# On the elastic constant C13, Poisson's ratio and Fermi velocity of crystals of space group P4/mmm

Calculated values of the elastic constant C13, Poisson's ratio and Fermi velocity are given below for 20 crystals of space group P4/mmm. They were obtained with PBEsol, using VASP.

```
crystal  C13 (GPa)  Poisson's ratio  mean Fermi velocity (×10⁵ m/s)
Ag3Au       117.32             0.38                           11.62
Ga2FePt     163.27             0.38                            4.71
Co2AgMo     212.86             0.35                            2.28
HfTaSi2      41.09             0.32                            4.85
ZnNiPt2     191.25             0.34                            3.37
Ga2FeAu     134.54             0.45                            4.04
Zr2NiPd     152.23             0.46                            3.51
ZrZn2In      68.95             0.24                            6.12
TaCu2Ir     184.79             0.38                            3.57
InCu2Au     129.77             0.38                           11.42
CoPt        183.82             0.29                            3.88
Hg2Pd        78.57             0.36                            8.08
TaAlPt2     221.95             0.37                            4.58
Ta3W        187.36             0.36                            5.73
TiPd        139.80             0.33                            3.92
ZrTaSi2      39.68             0.32                            4.45
ZrAlC2      115.18             0.27                            4.51
TaW2Mo      184.27             0.31                            7.88
Na2AgN       12.61             0.30                            2.40
Ti2AlW      107.21             0.28                            3.88
```

When the entries are compared, no systematic connection is found between the elastic constant C13 and the Fermi velocity. The mean Fermi velocity is 9.03 ×10⁵ m/s among the 3 crystals that contain gold and 4.57 ×10⁵ m/s among the remaining ones. A nearly equal elastic constant C13 is found for TaCu2Ir (184.79 GPa) and TaW2Mo (184.27 GPa), whereas the Fermi velocity is 3.57 ×10⁵ m/s for the former and 7.88 ×10⁵ m/s for the latter.